Calculated minimum direct gaps of crystals of space group Cm that contain nitrogen

This table gives calculated values, not measured ones: the minimum direct gaps of 11 crystals of space group Cm that contain nitrogen, obtained with PBEsol in GPAW. The formula alone fixes the mean atomic mass, so this column is not a calculated result.

| crystal | minimum direct gap (eV) | mean atomic mass (u) |
|---|---|---|
| MgGe2SnN4 | 1.447 | 43.04 |
| InB2SbN2 | 0.368 | 47.70 |
| HfSi2GeSn2N8 | 1.067 | 46.91 |
| Y3Al3In2N8 | 1.300 | 43.09 |
| AlGaB2N4 | 3.960 | 21.79 |
| Y3Sc2InN6 | 0.939 | 46.29 |
| CaInTlN2 | 0.339 | 77.46 |
| MgGe2PbN4 | 1.369 | 54.10 |
| YScIn2N4 | 1.321 | 52.44 |
| AlBN2 | 2.866 | 16.45 |
| AlB2N3 | 3.220 | 15.10 |

The minimum direct gap ranges from 0.339 eV for CaInTlN2 to 3.960 eV for AlGaB2N4. Where the mean atomic mass is higher, the minimum direct gap is mostly smaller.

MgGe2PbN4 departs from this tendency: its mean atomic mass is higher than that of Y3Sc2InN6 (54.10 u against 46.29 u), yet its minimum direct gap is larger (1.369 eV against 0.939 eV). YScIn2N4 and HfSi2GeSn2N8 also depart from the tendency: YScIn2N4 has the higher mean atomic mass (52.44 u against 46.91 u), yet its minimum direct gap is larger (1.321 eV against 1.067 eV). Among the 4 crystals that contain aluminium, the mean minimum direct gap is 2.837 eV, against 0.979 eV for all other entries.